**The ionisation energy and band gap of films that contain oxygen**

This table gathers ionisation energy and band gap for 9 films that contain oxygen. All of them came from PBE0@PBE calculations run in GPAW 26.7.0. All crystal structures had been relaxed beforehand using PBEsol.

```
crystal	crystal structure	film	ionisation energy (eV)	band gap (eV)
LiBiO3(11-20)	R-3c	10.8 Å	9.094	1.948
GeSnO4(100)	Cmmm	12.9 Å	9.734	3.069
Ta2O5(010)	Pmmn	19.5 Å	7.197	3.535
GaInO3(0001)	R-3	18.8 Å	7.872	4.027
MgZnO2(11-20)	P3m1	9.8 Å	7.617	4.624
SiGeO4(010)	Pc	7.1 Å	9.763	5.718
HfO2(100)	P4_2/nmc	3.6 Å	7.619	6.306
MgWO4(110)	I4_1/amd	9.5 Å	8.836	6.357
HfSiO4(110)	I4_1/amd	7.0 Å	9.525	6.853
```

Knowing the ionisation energy of a crystal here said little about its band gap. GeSnO4(100) and SiGeO4(010) had nearly the same ionisation energy, 9.734 eV and 9.763 eV, but clearly different band gaps: 3.069 eV and 5.718 eV.